## Calculated formation energy, elastic constant C13 and elastic constant C33 of crystals of space group P4/mmm

In the table below, 7 crystals of space group P4/mmm are listed together with their formation energy, elastic constant C13 and elastic constant C33, which were calculated with PET-OMat-S using UPET 0.3.1.

| crystal | formation energy (eV/atom) | C13 (GPa) | C33 (GPa) |
|---|---|---|---|
| CoNi3 | 0.10 | 160 | 299 |
| VCo4Ni5 | 0.08 | 138 | 319 |
| AlCd7 | 0.06 | 32 | 59 |
| Mn4Ga5Ni | −0.19 | 81 | 148 |
| Fe2CoPt5 | −0.20 | 129 | 248 |
| NbAl | −0.29 | 106 | 192 |
| Al4PdIr | −0.57 | 74 | 274 |

A higher elastic constant C33 tends to go with a higher elastic constant C13 in this table. This does not hold for Al4PdIr and NbAl. The elastic constant C33 of Al4PdIr is higher (274 GPa against 192 GPa), but its elastic constant C13 is lower (74 GPa against 106 GPa).